Calculated degree of spin polarisation near the Fermi level, Fermi velocity and maximum atomic spin moment of crystals that contain tungsten

The table that follows reports the degree of spin polarisation near the Fermi level, Fermi velocity and maximum atomic spin moment of 6 crystals that contain tungsten, each calculated with r2SCAN+rVV10 in VASP. Before these calculations, the structures had been relaxed with PBEsol.

```
crystal	structure	degree of spin polarisation (%)	mean Fermi velocity (×10⁵ m/s)	max. spin moment of an atom (μB)
CrWN2	P-6m2	82.76	2.280	1.69
TiNi2W	P4/mmm	12.78	3.390	0.54
FeW3	Fm-3m	18.97	3.406	2.44
TaCoW2	F-43m	21.72	3.540	1.64
MnWAsP	P3m1	13.35	3.650	2.55
MnWB2	Amm2	4.68	4.473	2.55
```

With an almost equal Fermi velocity, 3.390 ×10⁵ m/s for TiNi2W and 3.406 ×10⁵ m/s for FeW3, the two crystals still differ clearly in their maximum atomic spin moment: 0.54 μB against 2.44 μB. As a rule, though not without exceptions, a higher Fermi velocity goes along with a larger maximum atomic spin moment in this set. An exception is TiNi2W: its Fermi velocity is higher than that of CrWN2 (3.390 ×10⁵ m/s against 2.280 ×10⁵ m/s), yet its maximum atomic spin moment is smaller (0.54 μB against 1.69 μB).